I calculated the formation energy, effective electron mass and minimum direct gap of 9 crystals of three elements with PBEsol in VASP 6.6.1. The results are in the table.

| crystal | structure | formation energy (eV/atom) | electron mass (mₑ) | minimum direct gap (eV) |
|---|---|---|---|---|
| AgAsF4 | Pmn2_1 | -1.587 | 0.783 | 2.2 |
| Ca2AsI | P3m1 | -1.437 | 0.717 | 2.1 |
| NaLiCl2 | Amm2 | -1.778 | 0.442 | 5.0 |
| Rb2PbO3 | Cmcm | -1.275 | 0.423 | 1.3 |
| Rb4GeS4 | P-43m | -0.979 | 0.413 | 2.2 |
| SrBi2O6 | P-31m | -1.459 | 0.373 | 1.5 |
| InAsO4 | P3_121 | -1.373 | 0.371 | 2.5 |
| CsNa3O2 | C2/m | -1.144 | 0.335 | 1.4 |
| In2BN3 | P6_3mc | 0.131 | 0.079 | 0.4 |

- Crystals with a larger effective electron mass mostly have a lower formation energy, though not without exceptions.
- An exception is Rb2PbO3: its effective electron mass is larger than that of SrBi2O6 (0.423 mₑ against 0.373 mₑ), yet its formation energy is higher (-1.275 eV/atom against -1.459 eV/atom).
- Of the crystals, 3 contain arsenic. Their mean effective electron mass is 0.624 mₑ, that of the others 0.344 mₑ.
- The effective electron mass is largest for AgAsF4 (0.783 mₑ) and smallest for In2BN3 (0.079 mₑ).